## Calculated density of states near the Fermi level and net spin moment per atom for films with (100) faces

I ran PBE calculations in SIESTA for 12 films with (100) faces and collected their density of states near the Fermi level and net spin moment per atom in the table below. The geometries come from an earlier relaxation with PBEsol.

| crystal | crystal structure | film | DOS within 0.2 eV of the Fermi level (states/eV per atom) | net moment per atom (μB) |
|---|---|---|---|---|
| Fe4Ni(100) | C2/m | 5.7 Å | 1.017 | 2.4 |
| Co3Pd(100) | Imm2 | 5.1 Å | 1.217 | 1.5 |
| MnAs(100) | Pnma | 5.4 Å | 0.663 | 1.5 |
| CaMnBi2(100) | P4/nmm | 9.0 Å | 0.605 | 0.8 |
| CsFe2SiAs(100) | I4mm | 3.7 Å | 1.062 | 0.9 |
| TiNbO4(100) | I-4m2 | 5.9 Å | 0.370 | 0.0 |
| FeCo4(100) | C2/m | 7.1 Å | 0.966 | 1.9 |
| FeMoSi2(100) | P2_1 | 13.9 Å | 0.785 | 0.3 |
| VO2(100) | P4_2/mnm | 4.5 Å | 0.379 | 0.3 |
| FeCo2WP2(100) | Pmn2_1 | 3.6 Å | 0.997 | 0.5 |
| NbVO4(100) | I-4m2 | 7.7 Å | 0.489 | 0.3 |
| LiMnAs(100) | P4/nmm | 9.6 Å | 0.512 | 0.8 |

On the whole, the density of states near the Fermi level is higher where the net spin moment per atom is larger. I note MnAs(100) against FeCo2WP2(100) as an exception: the net spin moment per atom is 1.5 μB vs. 0.5 μB, so the net spin moment per atom of MnAs(100) is larger, while its density of states near the Fermi level, 0.663 states/eV per atom, is lower than the 0.997 states/eV per atom I get for FeCo2WP2(100). Co3Pd(100) has the highest density of states near the Fermi level in the table, 1.217 states/eV per atom, and TiNbO4(100) has the lowest density of states near the Fermi level, 0.370 states/eV per atom.